# Single layers: ionisation energy and minimum direct gap

The table lists 11 single layers with their ionisation energy and minimum direct gap. All values were calculated with r2SCAN in VASP 6.6.1. The structures used here come from an earlier relaxation with PBE+D3(BJ).

```
crystal,ionisation energy (eV),minimum direct gap (eV)
Hf2TiSe6,5.559,0.24
InAgI4,5.809,1.20
HfSe2,5.811,1.79
GeS2,5.878,2.05
GaSe,6.120,2.61
Hf3TiS8,6.505,0.96
GaS,6.566,3.17
CdI2,6.607,3.11
InS,6.699,2.45
SbBr3,6.899,2.94
TaVO5,9.013,2.47
```

In most cases, a crystal with a larger minimum direct gap also has a higher ionisation energy. This is a tendency, not a law. Compare GaS and TaVO5: minimum direct gap 3.17 eV and 2.47 eV, ionisation energy 6.566 eV and 9.013 eV. Here the crystal with the larger minimum direct gap has the lower ionisation energy, against the trend.